For 13 crystals that contain oxygen, the shear modulus, minimum optical phonon frequency and maximum zone-centre phonon frequency without LO shift listed here were calculated with MACE-MPA-0, using MACE.

| crystal | structure | shear modulus (GPa) | min. optical phonon at Γ (cm⁻¹) | max. phonon at Γ, no LO shift (cm⁻¹) |
|---|---|---|---|---|
| NbIr2RuO8 | Cmmm | 63.84 | 47.05 | 691 |
| ZnCdO2 | P4/mmm | 52.59 | −99.30 | 452 |
| Zn3HgO4 | P3m1 | 21.51 | 22.23 | 544 |
| InAg7O4 | P2/m | 2.88 | 17.64 | 496 |
| NbRu3O8 | Cmmm | 59.21 | 89.26 | 643 |
| LuYAl2O6 | Pm | 77.61 | 77.79 | 641 |
| Na3Y2ScO6 | C2/m | 55.16 | 112.83 | 484 |
| Sr2AgIO6 | Fm-3m | 30.46 | −165.82 | 628 |
| AlCoBi2O6 | P4/mmm | 84.72 | −243.84 | 609 |
| La3YCl4O4 | I4mm | 18.05 | 48.83 | 510 |
| CuAg3O2 | R-3m | 1.86 | 23.61 | 581 |
| ZnCd2HgO4 | P3m1 | 17.45 | 20.80 | 497 |
| HfTiS2O2 | Cmmm | 50.15 | −237.28 | 601 |

With 112.83 cm⁻¹, Na3Y2ScO6 has the highest minimum optical phonon frequency in the table, and AlCoBi2O6 has the lowest, at −243.84 cm⁻¹. Within this set, knowing the shear modulus gives no clear indication of the minimum optical phonon frequency. Among the 3 crystals that contain yttrium, the mean minimum optical phonon frequency is 79.82 cm⁻¹, compared with −52.56 cm⁻¹ for the remaining ones.

By convention, an imaginary phonon frequency is reported here as a negative number. Any such entry in the table means that the structure, as given, is not stable.